**Table of minimum direct gap, electron affinity and ionisation energy for films with (10-10) faces**

Here are 8 films with (10-10) faces with their minimum direct gap, electron affinity and ionisation energy. Every value comes from a PBE0@PBE calculation run in GPAW. The structures themselves were not relaxed in these calculations. That step had been done earlier with r2SCAN.

| crystal | crystal structure | film | minimum direct gap (eV) | electron affinity (eV) | ionisation energy (eV) |
|---|---|---|---|---|---|
| CdTe(10-10) | wurtzite | 11.9 Å | 2.6 | 3.516 | 6.107 |
| Mg3Zn2CdTe6(10-10) | P31m | 20.1 Å | 3.1 | 3.188 | 6.338 |
| Mg4PBr5(10-10) | P-62m | 6.8 Å | 4.4 | 2.577 | 6.751 |
| ZrSiC2(10-10) | P6_3mc | 8.5 Å | 1.4 | 2.388 | 3.746 |
| AlN(10-10) | P6_3/mmc | 14.3 Å | 3.8 | 2.020 | 5.776 |
| CsCdBr3(10-10) | P6_3/mmc | 6.6 Å | 5.1 | 1.830 | 6.939 |
| SiC(10-10) | P6_3mc | 5.3 Å, H-capped | 4.9 | 1.197 | 6.093 |
| CsCaBr3(10-10) | P6_3/mmc | 20.0 Å | 6.5 | 0.823 | 7.333 |

Crystals with a higher ionisation energy tend to have a larger minimum direct gap as well, though not in every case. Compare CdTe(10-10) with AlN(10-10). CdTe(10-10) has a higher ionisation energy, 6.107 eV against 5.776 eV, and still its minimum direct gap, at 2.6 eV, is smaller than that of AlN(10-10), at 3.8 eV.